Using VASP, the entropy at 298 K and density of the 7 crystals that contain calcium collected in this table were computed with PBEsol.

| crystal | structure | entropy at 298 K (J/(K·mol of atoms)) | density (g/cm³) |
|---|---|---|---|
| CaMoO4 | I4_1/amd | 22.7 | 3.7 |
| SrCaCd4P4 | C2/m | 35.6 | 5.2 |
| CaAl2 | cubic Laves | 28.4 | 2.5 |
| CaCl2 | Pnnm | 37.2 | 2.2 |
| SrCa3Br2N2 | Pm | 30.6 | 3.9 |
| CaAlSiH | P3m1 | 20.8 | 2.4 |
| CaSi2 | CdI2 type | 26.9 | 2.6 |

Across the table, the density ranges from 2.2 g/cm³ for CaCl2 to 5.2 g/cm³ for SrCaCd4P4. Within this set, the entropy at 298 K does not follow the density in any obvious way.